# The maximum shift of a host atom and defect formation energy of point defects in crystals that contain silicon

For 15 point defects in crystals that contain silicon, we calculated the maximum shift of a host atom and defect formation energy with MACE-MPA-0, using MACE 0.3.16. The results are collected in the table below.

| crystal | crystal structure | defect | max. shift of a host atom (Å) | defect formation energy (eV) |
|---|---|---|---|---|
| NiPt3Si4 | Pm | Ni interstitial, cell of 33 atoms | 0.291 | 0.42 |
| Si4Ge5Sn | Imm2 | Si vacancy (site 2 of 2), cell of 29 atoms | 0.657 | 1.86 |
| Co3NiSi8 | I4/mmm | Si-on-Co antisite (site 2 of 2), cell of 24 atoms | 0.116 | 3.19 |
| SiGeO4 | Cmmm | O vacancy (next to 2 Ge and 1 Si), cell of 23 atoms | 0.165 | 5.09 |
| Si3Ge2C5 | P3m1 | C vacancy (site 2 of 5), cell of 39 atoms | 0.113 | 1.32 |
| Zn2SiO4 | I-42d | Cu interstitial, cell of 29 atoms | 1.277 | 3.04 |
| HfSi2GeSn2N8 | Pm | N vacancy (site 1 of 8), cell of 27 atoms | 0.267 | 0.95 |
| Si2Ge3C | P3m1 | Si-on-C antisite, cell of 24 atoms | 0.312 | -1.55 |
| Mg2SiGeO6 | Cm | O interstitial, cell of 31 atoms | 0.746 | 0.91 |
| CoPtSiGe | Pm | Ge-on-Si antisite (site 1 of 2), cell of 32 atoms | 0.075 | 0.45 |
| Si6Ge3Sn2C | P1 | Ge vacancy (next to 1 C), cell of 35 atoms | 0.533 | 0.77 |
| SiGe2Pb3C6 | P31m | C-on-Ge antisite, cell of 36 atoms | 0.446 | 3.32 |
| Ti2Si3C5 | P3m1 | C vacancy (site 2 of 5), cell of 29 atoms | 0.345 | 1.65 |
| Si | diamond | Si vacancy, cell of 53 atoms | 0.249 | 2.58 |
| SiGe2Sn | Cm | Ge-on-Si antisite (site 3 of 3), cell of 24 atoms | 0.059 | -0.12 |

The Cu interstitial in Zn2SiO4 has the largest maximum shift of a host atom in the table, at 1.277 Å, and the Ge-on-Si antisite in SiGe2Sn has the smallest maximum shift of a host atom, at 0.059 Å. In this table, the maximum shift of a host atom shows no clear dependence on the defect formation energy. Of the crystals listed, 3 contain oxygen. Their maximum shift of a host atom averages 0.729 Å, against 0.289 Å for the remaining ones. Each defect is neutral, and its energy is defined for atoms exchanged with the pure elements.